**Calculated minimum direct gap, density and volume per atom for crystals that contain sulfur**

This table covers 10 crystals that contain sulfur. It gives their minimum direct gap, density and volume per atom, calculated with rev-vdW-DF2. The program was VASP. The mass column needs no calculation. The formula fixes it.

| crystal | minimum direct gap (eV) | density (g/cm³) | mean atomic mass (u) | volume per atom (Å³) |
|---|---|---|---|---|
| Pb4Sb2Te2S5 (R-3m) | 0.2 | 6.84 | 114.45 | 27.8 |
| TiPbSO2 (Pmm2) | 1.1 | 6.47 | 63.83 | 16.4 |
| WS3 (P4/ncc) | 0.8 | 4.80 | 70.00 | 24.2 |
| W4TeSe5S2 (P3m1) | 0.5 | 8.94 | 110.16 | 20.5 |
| WMo3S8 (Pmm2) | 1.4 | 5.64 | 60.68 | 17.9 |
| ZnIn2S4 (P6_3mc) | 0.1 | 4.34 | 60.47 | 23.1 |
| ZnGa2S4 (I-42m) | 1.9 | 3.82 | 47.58 | 20.7 |
| BePb4Se4S (I4mm) | 0.8 | 7.35 | 118.58 | 26.8 |
| BeS (NiAs type) | 3.6 | 2.76 | 20.54 | 12.3 |
| GeS (wurtzite) | 1.4 | 3.44 | 52.34 | 25.2 |

There is a positive tendency. Where the density is higher, the mean atomic mass is mostly higher too. An exception: TiPbSO2 has a higher density than WS3 (6.47 g/cm³ against 4.80 g/cm³). Its mean atomic mass is lower all the same (63.83 u against 70.00 u). WS3 has heavier atoms than TiPbSO2. Still, WS3 is the less dense crystal. Its atoms take up more room: 24.2 Å³ against 16.4 Å³. That explains the result fully. The highest density belongs to W4TeSe5S2, at 8.94 g/cm³. The lowest density belongs to BeS, at 2.76 g/cm³.